Selected crystals of space group P3m1: calculated formation energy, effective electron mass and band gap

Listed below are 6 crystals of space group P3m1 with their formation energy, effective electron mass and band gap. All values were computed with PBEsol using the unnamed code.

| crystal | formation energy (eV/atom) | electron mass (mₑ) | band gap (eV) |
|---|---|---|---|
| MgZn3Te2Se2 | -0.59 | 0.092 | 0.41 |
| Al3AsP2 | -0.52 | 0.317 | 1.23 |
| TiSi3C4 | -0.17 | 0.438 | 1.05 |
| ZrSi5C6 | -0.14 | 0.845 | 0.93 |
| HfSi2SnO8 | -2.40 | 1.083 | 3.08 |
| LaAl3O6 | -2.68 | 1.524 | 2.44 |

Of the crystals listed, HfSi2SnO8 has the largest band gap (3.08 eV) and MgZn3Te2Se2 the smallest (0.41 eV). A larger effective electron mass mostly goes with a larger band gap in these crystals. Counter to this, ZrSi5C6 combines a larger effective electron mass than Al3AsP2 (0.845 mₑ against 0.317 mₑ) with a smaller band gap (0.93 eV against 1.23 eV). Compared with measurement, band gaps from PBEsol are usually too small.